We calculated the net spin moments per atom of 9 crystals of three elements with PBE in ABINIT 10.8.3, and the table collects the results. The formula alone fixes the mean atomic mass, so this column is not a calculated result.

| crystal | net moment per atom (μB) | mean atomic mass (u) |
|---|---|---|
| Ga2CoO4 (spinel) | 0.00 | 37.48 |
| V4AlSe8 (F-43m) | 0.38 | 66.35 |
| Mn3IrN (P-4m2) | 0.00 | 74.21 |
| CeClO (P4/nmm) | 0.33 | 63.86 |
| Fe2OF3 (Cmcm) | 1.50 | 30.78 |
| FePO4 (Cmcm) | 0.82 | 25.14 |
| NaCrSe2 (R-3m) | 0.75 | 58.23 |
| Mn4S3O3 (R32) | 0.00 | 36.39 |
| Cr2CdSe4 (spinel) | 0.86 | 76.04 |

Knowing the mean atomic mass of a crystal in this table says little about its net spin moment per atom.